The table lists the density of states near the Fermi level, change in volume per atom and distance to the site's neighbours of 9 point defects in crystals that contain silver, calculated with PBE in VASP.

```
crystal     crystal structure                      defect  DOS within 0.4 eV of the Fermi level (states/eV per atom)  change in volume (%)  mean distance to neighbours (Å)
Ag5Pb2O6                P-31m                    16.7% As                                                       0.14                 -2.45                            1.927
Ag                        fcc                    12.5% Li                                                       0.30                 -1.74                            2.915
AgO                  P4_2/mmc   N-doped, cell of 32 atoms                                                       0.48                 -0.63                            2.101
CuAg2Sn                  Pmm2                    6.25% Au                                                       0.28                  0.04                            2.938
In6Ni5Ag                 Pmmm                    8.33% Cd                                                       0.55                  0.06                            2.733
AgOsS3                    R3c  Ru-doped, cell of 30 atoms                                                       0.71                  0.09                            2.415
Ni4CuAgSn2             P4/mmm                      25% Sb                                                       0.59                  0.18                            2.829
LiInAg2               Heusler  Mg-doped, cell of 32 atoms                                                       0.29                  0.73                            2.958
Ag3Sb                    Pmm2                    4.17% Cd                                                       0.31                  0.81                            3.093
```

Of the crystals in the table, Ag3Sb with 4.17% Cd has the largest change in volume per atom, 0.81 %, and Ag5Pb2O6 with 16.7% As the smallest change in volume per atom, -2.45 %. As a tendency, the change in volume per atom is larger in those crystals whose distance to the site's neighbours is larger.

The tendency does not hold for Ag with 12.5% Li and Ru-doped AgOsS3. Although Ag with 12.5% Li has a larger distance to the site's neighbours (2.915 Å, compared with 2.415 Å), its change in volume per atom is smaller: -1.74 % against 0.09 %. CuAg2Sn with 6.25% Au and Ni4CuAgSn2 with 25% Sb form a second exception: CuAg2Sn with 6.25% Au has the larger distance to the site's neighbours (2.938 Å against 2.829 Å), yet its change in volume per atom is smaller (0.04 % against 0.18 %). Although the distance to the site's neighbours of Ag with 12.5% Li (2.915 Å) is close to that of CuAg2Sn with 6.25% Au (2.938 Å), their changes in volume per atom differ clearly, at -1.74 % and 0.04 %.